# Results for crystals of the CsCl type: bulk moduli

The table lists bulk moduli for 6 crystals of the CsCl type, calculated with HSE06 in the unnamed plane-wave code. The mean atomic mass in the table comes from the formula of each crystal rather than from the calculations.

| crystal | mean atomic mass (u) | bulk modulus (GPa) |
|---|---|---|
| NiAl | 42.8 | 172 |
| CoAl | 43.0 | 204 |
| TiCo | 53.4 | 204 |
| RuAl | 64.0 | 226 |
| CoGa | 64.3 | 204 |
| CuZn | 64.5 | 110 |

The bulk modulus ranges from 110 GPa for CuZn to 226 GPa for RuAl. Sorting the crystals by mean atomic mass does not bring any clear order into their bulk moduli. Of the crystals in the table, 3 contain cobalt. Their mean bulk modulus is 204 GPa, against 169 GPa for the others.